Listed: defect formation energy and gap between filled and empty levels of 8 point defects in crystals that contain hafnium, computed with LDA in VASP 6.6.1.

| crystal | crystal structure | defect | defect formation energy (eV) | gap between filled and empty levels (eV) |
|---|---|---|---|---|
| HfSeS | – | Se-on-S antisite (site 1 of 3), sheet, cell of 27 atoms | 0.575 | 0.5 |
| HfO2 | P4_2/mnm | H interstitial, cell of 25 atoms | 2.012 | 0.0 |
| HfPdSn | half-Heusler | Pd vacancy, cell of 23 atoms | 3.056 | 0.1 |
| ZrHfNi2Sn2 | R3m | Ni-on-Sn antisite (site 1 of 2), cell of 24 atoms | 3.427 | 0.0 |
| HfSi2N4 | Pm | N vacancy (site 2 of 8), cell of 27 atoms | 3.847 | 0.0 |
| HfGeSn2O8 | Cmm2 | O vacancy (site 1 of 4), cell of 23 atoms | 4.554 | 2.1 |
| HfSnO4 | P2_1/m | O vacancy (next to 1 Hf and 3 Sn), cell of 23 atoms | 4.813 | 1.8 |
| ZrHfO4 | P-4m2 | Hf vacancy, +2.4% biaxial strain in the (001) plane, cell of 47 atoms | 17.113 | 0.0 |

The defect formation energy and the gap between filled and empty levels vary independently of each other in this set, as far as can be seen.